## Comparison of crystals of space group R-3m by mean nearest-neighbour distance and density

The table lists the mean nearest-neighbour distance and density of 12 crystals of space group R-3m, calculated with MACE-MPA-0 in MACE. The mean atomic mass requires no calculation, since the formula alone fixes it.

\begin{tabular}{lrrr}
\hline
crystal & mean nearest-neighbour distance (Å) & density (g/cm³) & mean atomic mass (u) \\
\hline
TaCrN2 & 2.09 & 11.346 & 65.2 \\
VPbO2 & 2.17 & 8.010 & 72.5 \\
LaNd3Zr4O14 & 2.18 & 6.092 & 52.8 \\
MgCd4O5 & 2.32 & 7.188 & 55.4 \\
MnNiS2 & 2.45 & 4.969 & 44.4 \\
Fe3Ni & 2.48 & 8.019 & 56.6 \\
Zn4SnS5 & 2.59 & 4.986 & 54.1 \\
Ta2Al3Co & 2.59 & 9.374 & 83.6 \\
Zn2PBr & 2.60 & 5.068 & 60.4 \\
Al3Ir & 2.63 & 7.462 & 68.3 \\
In4AuPt & 2.80 & 9.947 & 141.9 \\
HfW & 2.98 & 16.027 & 181.2 \\
\hline
\end{tabular}

Among these crystals, the density is highest for HfW (16.027 g/cm³) and lowest for MnNiS2 (4.969 g/cm³). Crystals with a higher mean atomic mass tend to have a higher density as well. VPbO2 is an exception: its mean atomic mass is higher than that of TaCrN2 (72.5 u against 65.2 u), yet its density is lower (8.010 g/cm³ against 11.346 g/cm³). Although the atoms of VPbO2 are heavier than those of TaCrN2, VPbO2 is the less dense crystal. Density is mean atomic mass over volume per atom, and the volume per atom of VPbO2, 15.038 Å³, exceeds that of TaCrN2, 9.548 Å³, enough to outweigh the greater mass.